We calculated the elastic constant C44, elastic constant C12, Debye temperature and mean nearest-neighbour distance of 7 crystals with the rock-salt structure with MACE-MPA-0+D3(BJ), using MACE, and collected the results in the table.

```
crystal  C44 (GPa)  C12 (GPa)  elastic Debye temperature (K)  mean nearest-neighbour distance (Å)
SrO          54.40         44                         445.54                                2.577
BaS          20.03         19                         257.45                                3.200
BaSe         17.87         17                         223.00                                3.300
CaS          32.01         21                         458.65                                2.823
BaO          31.65         39                         294.16                                2.772
SrS          27.06         18                         340.77                                2.994
MgS          60.85         47                         601.40                                2.571
```

The mean nearest-neighbour distance ranges from 2.571 Å for MgS up to 3.300 Å for BaSe. In most cases a crystal with a higher elastic constant C44 than another has a smaller mean nearest-neighbour distance. BaO and CaS break the rule: CaS has a higher elastic constant C44 (32.01 GPa against 31.65 GPa) and still a larger mean nearest-neighbour distance (2.823 Å against 2.772 Å).